Each row is one of 10 crystals of space group P3m1 that contain sulfur, and the columns give its band gap, Poisson's ratio and lattice parameter a as calculated with PBEsol using VASP 6.6.1.

```
crystal	band gap (eV)	Poisson's ratio	a (Å)
Mg3Te2S	1.601	0.36	4.3529
Hg3TeS2	0.000	0.38	4.3035
Hg4Se3S	0.000	0.38	4.2993
Cd6TeSe3S2	0.000	0.37	4.2895
Hg4TeS3	0.000	0.38	4.2662
Cd4Se3S	0.572	0.37	4.2623
CdHgSeS	0.000	0.38	4.2380
Zn2Cd4Se3S3	0.645	0.35	4.0914
Zn3TeS2	0.236	0.30	3.9598
Zn4Se3S	1.334	0.31	3.9315
```

Where the band gap is larger, the Poisson's ratio is usually lower. An exception is Mg3Te2S: its band gap is larger than that of Zn3TeS2 (1.601 eV against 0.236 eV), yet its Poisson's ratio is higher (0.36 against 0.30). Averaged over the 3 crystals that contain zinc, the Poisson's ratio is 0.32. The remaining crystals average 0.37.